## Density, lattice parameter a and formation energy of crystals of space group P4/mmm that contain aluminium

Here we look at 8 crystals of space group P4/mmm that contain aluminium. For each one, optB88-vdW calculations in VASP gave the density, lattice parameter a and formation energy shown in the table.

```
crystal	density (g/cm³)	a (Å)	formation energy (eV/atom)
TiAl	3.857	2.814	-0.4197
Al3NiRh2	7.333	2.977	-0.9256
Al5Ag	4.008	2.898	-0.0132
Al2CuIr	9.504	2.999	-0.5782
AlW	11.310	2.711	0.0800
Al3NiAg2	6.540	2.958	-0.2245
Al3NiRu2	7.225	2.998	-0.6835
Al3NiCu2	5.744	2.925	-0.3410
```

Al2CuIr has the largest lattice parameter a, 2.999 Å, and AlW the smallest, 2.711 Å. There is a clear tendency in the table. Crystals whose lattice parameter a is larger usually have a formation energy that is lower. One pair that goes against it is Al2CuIr (lattice parameter a 2.999 Å, formation energy −0.5782 eV/atom) and Al3NiRh2 (lattice parameter a 2.977 Å, formation energy −0.9256 eV/atom). Al2CuIr has the larger lattice parameter a, yet its formation energy is higher. Mean lattice parameter a: 2.965 Å for the 4 crystals that contain nickel, 2.856 Å for all others.